**Crystals of space group P6_3/mcm that contain tin: volume per atom, lattice parameter c and density**

We ran PET-MAD-S 1.6 calculations in UPET 0.3.1 for 6 crystals of space group P6_3/mcm that contain tin. The table shows the resulting volume per atom, lattice parameter c and density.

```
crystal,volume per atom (Å³),c (Å),density (g/cm³)
La5Sn3,34.418,7.001,6.3
Zr5Sn4,22.312,5.960,7.7
CuAu2Sn3,21.567,5.451,10.4
Zr5AlSn3,21.534,5.888,7.2
Zr5GaSn3,21.458,5.884,7.6
Hf5CuSn3,20.259,5.779,12.0
```

The density and the lattice parameter c tend to move in opposite directions. The tendency does not hold for Zr5Sn4 compared with Zr5AlSn3. Zr5Sn4 has the higher density, 7.7 g/cm³ against 7.2 g/cm³. Its lattice parameter c of 5.960 Å is still larger than the 5.888 Å of Zr5AlSn3. The largest lattice parameter c in the table belongs to La5Sn3, at 7.001 Å. The smallest belongs to CuAu2Sn3, at 5.451 Å.